Computed values of density of states near the Fermi level and mean nearest-neighbour distance for crystals with the rock-salt structure

VASP 6.6.1 calculations with r2SCAN+rVV10 provided the density of states near the Fermi level and mean nearest-neighbour distance of the 6 crystals with the rock-salt structure in the table.

| crystal | DOS within 0.2 eV of the Fermi level (states/eV per atom) | mean nearest-neighbour distance (Å) |
|---|---|---|
| LaBi | 0.1 | 3.32 |
| YBi | 0.1 | 3.15 |
| ScBi | 0.2 | 3.00 |
| ScSb | 0.1 | 2.94 |
| ThS | 0.6 | 2.85 |
| VC | 0.5 | 2.07 |

The mean nearest-neighbour distance ranges from 2.07 Å for VC to 3.32 Å for LaBi. The table shows a tendency for the density of states near the Fermi level and the mean nearest-neighbour distance to vary in opposite directions. ScBi departs from this tendency: its density of states near the Fermi level is higher than that of ScSb (0.2 states/eV per atom against 0.1 states/eV per atom), yet its mean nearest-neighbour distance is larger (3.00 Å against 2.94 Å).